Calculated maximum shift of a host atom, defect formation energy and outward shift of the neighbours for barium vacancies

The values in the following table, the maximum shift of a host atom, defect formation energy and outward shift of the neighbours of 17 barium vacancies, were obtained from PET-OMat-S calculations in UPET.

| crystal | crystal structure | defect | max. shift of a host atom (Å) | defect formation energy (eV) | mean outward shift of neighbours (Å) |
|---|---|---|---|---|---|
| Ba2ZrSnO6 | I4/m | Ba vacancy, cell of 29 atoms | 0.1 | 8.4 | 0.06 |
| Ba2LaTaCu2O8 | P4/mmm | Ba vacancy, cell of 27 atoms | 0.2 | 7.1 | 0.05 |
| BaTiO3 | P4mm | Ba vacancy, −1% biaxial strain in the (001) plane, cell of 39 atoms | 0.1 | 7.7 | 0.05 |
| BaB6 | Pm-3m | Ba vacancy, cell of 27 atoms | 0.0 | 2.0 | −0.01 |
| BaCaGe2O6 | P4/mmm | Ba vacancy, cell of 39 atoms | 0.1 | 7.6 | 0.05 |
| BaRh2 | cubic Laves | Ba vacancy, cell of 23 atoms | 0.3 | 2.4 | −0.05 |
| Ba2BiSb2 | Immm | Ba vacancy, cell of 24 atoms | 0.2 | 2.9 | 0.01 |
| Ba3Ca | P6_3/mmc | Ba vacancy, cell of 23 atoms | 0.2 | 0.8 | −0.03 |
| BaPd2 | cubic Laves | Ba vacancy, cell of 23 atoms | 0.5 | −0.4 | −0.06 |
| BaSnO3 | cubic perovskite | Ba vacancy, cell of 34 atoms | 0.1 | 8.5 | 0.12 |
| Ba3MgTaNbO9 | P3m1 | Ba vacancy (site 1 of 3), cell of 29 atoms | 0.1 | 8.3 | 0.03 |
| Ba3Sr3GaBiO2 | P-4m2 | Ba vacancy (14-fold site), cell of 29 atoms | 0.5 | 0.4 | 0.05 |
| BaSrTi2O6 | P4mm | Ba vacancy, cell of 39 atoms | 0.1 | 7.9 | 0.04 |
| BaZrO3 | cubic perovskite | Ba vacancy, cell of 39 atoms | 0.1 | 7.9 | 0.11 |
| BaTaO3 | cubic perovskite | Ba vacancy, cell of 34 atoms | 0.1 | 1.1 | 0.04 |
| BaSi2 | P6/mmm | Ba vacancy, cell of 35 atoms | 0.1 | 2.6 | 0.02 |
| BaRuO3 | P6_3/mmc | Ba vacancy (site 1 of 2), cell of 39 atoms | 0.3 | 5.2 | 0.02 |

The largest outward shift of the neighbours belongs to the Ba vacancy in BaSnO3 (0.12 Å) and the smallest to the Ba vacancy in BaPd2 (−0.06 Å). The outward shift of the neighbours and the defect formation energy largely go together: a larger outward shift of the neighbours usually comes with a higher defect formation energy.

The Ba vacancy in Ba3Sr3GaBiO2 and the Ba vacancy in Ba2BiSb2 provide a counterexample. The outward shift of the neighbours of the Ba vacancy in Ba3Sr3GaBiO2 is larger (0.05 Å against 0.01 Å), but the defect formation energy of the Ba vacancy in Ba3Sr3GaBiO2 is lower (0.4 eV against 2.9 eV). The comparison of the Ba vacancy in Ba2LaTaCu2O8 and the Ba vacancy in Ba3MgTaNbO9 gives one more exception, because the Ba vacancy in Ba2LaTaCu2O8 has the larger outward shift of the neighbours (0.05 Å against 0.03 Å) and still a defect formation energy that is lower, namely 7.1 eV for the Ba vacancy in Ba2LaTaCu2O8 compared with 8.3 eV for the Ba vacancy in Ba3MgTaNbO9. The 11 crystals that contain oxygen have a mean outward shift of the neighbours of 0.06 Å, against −0.02 Å for the others. The defects are neutral, and their energies refer to atoms exchanged with the pure elements.